Summary of defect formation energy and density of states near the Fermi level for point defects in crystals that contain silver

Calculations with PBEsol in GPAW 26.7.0 were carried out for 20 point defects in crystals that contain silver, and the resulting defect formation energy and density of states near the Fermi level are collected below.

```json
[
  {"crystal": "Cu3Ag2Se4", "crystal structure": "P-43m", "defect": "Ag vacancy (site 2 of 2), cell of 35 atoms", "defect formation energy (eV)": -0.14, "DOS within 0.4 eV of the Fermi level (states/eV per atom)": 0.7},
  {"crystal": "ZnAg3", "crystal structure": "Cu3Au type", "defect": "Zn-on-Ag antisite, cell of 32 atoms", "defect formation energy (eV)": 0.10, "DOS within 0.4 eV of the Fermi level (states/eV per atom)": 0.3},
  {"crystal": "AlCu2Ag2", "crystal structure": "I4mm", "defect": "Cu vacancy (8-fold site), cell of 24 atoms", "defect formation energy (eV)": 0.52, "DOS within 0.4 eV of the Fermi level (states/eV per atom)": 0.3},
  {"crystal": "BaAg5", "crystal structure": "P6/mmm", "defect": "Ag vacancy (6-fold site), cell of 35 atoms", "defect formation energy (eV)": 0.54, "DOS within 0.4 eV of the Fermi level (states/eV per atom)": 0.4},
  {"crystal": "Al2CoAg", "crystal structure": "P4/mmm", "defect": "Ag vacancy, cell of 31 atoms", "defect formation energy (eV)": 0.57, "DOS within 0.4 eV of the Fermi level (states/eV per atom)": 0.4},
  {"crystal": "AlAgTe2", "crystal structure": "R-3m", "defect": "Te-on-Ag antisite, cell of 28 atoms", "defect formation energy (eV)": 0.62, "DOS within 0.4 eV of the Fermi level (states/eV per atom)": 0.3},
  {"crystal": "MgAg2", "crystal structure": "Cmcm", "defect": "Ag vacancy, cell of 35 atoms", "defect formation energy (eV)": 0.67, "DOS within 0.4 eV of the Fermi level (states/eV per atom)": 0.3},
  {"crystal": "Al3Ag", "crystal structure": "Cmmm", "defect": "Al vacancy (next to 2 Ag and 10 Al), cell of 31 atoms", "defect formation energy (eV)": 0.71, "DOS within 0.4 eV of the Fermi level (states/eV per atom)": 0.4},
  {"crystal": "Li3Ga2Ag3", "crystal structure": "P-6m2", "defect": "Ga vacancy (site 1 of 2), cell of 23 atoms", "defect formation energy (eV)": 0.81, "DOS within 0.4 eV of the Fermi level (states/eV per atom)": 0.3},
  {"crystal": "Ag2AuPd", "crystal structure": "Pmm2", "defect": "Ag vacancy (next to 6 Ag, 4 Au and 2 Pd), cell of 31 atoms", "defect formation energy (eV)": 0.87, "DOS within 0.4 eV of the Fermi level (states/eV per atom)": 0.3},
  {"crystal": "Ag2AuSn", "crystal structure": "P4/mmm", "defect": "Sn vacancy, cell of 31 atoms", "defect formation energy (eV)": 0.97, "DOS within 0.4 eV of the Fermi level (states/eV per atom)": 0.3},
  {"crystal": "Ag7Au", "crystal structure": "Pmm2", "defect": "Au vacancy, cell of 31 atoms", "defect formation energy (eV)": 0.99, "DOS within 0.4 eV of the Fermi level (states/eV per atom)": 0.3},
  {"crystal": "YAg", "crystal structure": "CsCl type", "defect": "Y-on-Ag antisite, cell of 32 atoms", "defect formation energy (eV)": 1.13, "DOS within 0.4 eV of the Fermi level (states/eV per atom)": 1.0},
  {"crystal": "Li4InAg2Bi", "crystal structure": "R3m", "defect": "Bi-on-Li antisite (site 4 of 4), cell of 32 atoms", "defect formation energy (eV)": 1.22, "DOS within 0.4 eV of the Fermi level (states/eV per atom)": 0.2},
  {"crystal": "BaAlAgH6", "crystal structure": "F-43m", "defect": "Al interstitial, cell of 37 atoms", "defect formation energy (eV)": 1.25, "DOS within 0.4 eV of the Fermi level (states/eV per atom)": 0.1},
  {"crystal": "Cu3AgAs4S4", "crystal structure": "Pm", "defect": "As vacancy (site 2 of 4), cell of 23 atoms", "defect formation energy (eV)": 1.32, "DOS within 0.4 eV of the Fermi level (states/eV per atom)": 0.2},
  {"crystal": "MgZnAg6", "crystal structure": "P4/mmm", "defect": "Mg interstitial, cell of 33 atoms", "defect formation energy (eV)": 1.37, "DOS within 0.4 eV of the Fermi level (states/eV per atom)": 0.3},
  {"crystal": "Mg6AgAu", "crystal structure": "P4/mmm", "defect": "Au vacancy, cell of 31 atoms", "defect formation energy (eV)": 2.17, "DOS within 0.4 eV of the Fermi level (states/eV per atom)": 0.3},
  {"crystal": "Hf4Al6AgAu", "crystal structure": "C2/m", "defect": "Al vacancy (next to 2 Ag and 4 Al), cell of 35 atoms", "defect formation energy (eV)": 2.50, "DOS within 0.4 eV of the Fermi level (states/eV per atom)": 0.7},
  {"crystal": "KAgMo2C2", "crystal structure": "P-6m2", "defect": "Ag-on-C antisite, cell of 24 atoms", "defect formation energy (eV)": 2.61, "DOS within 0.4 eV of the Fermi level (states/eV per atom)": 0.6}
]
```

For the crystals listed, the density of states near the Fermi level shows no clear dependence on the defect formation energy. Values of the defect formation energy range from -0.14 eV for the Ag vacancy in Cu3Ag2Se4 to 2.61 eV for the Ag-on-C antisite in KAgMo2C2. All defects are taken as neutral. Their energies refer to exchange of atoms with the pure elements.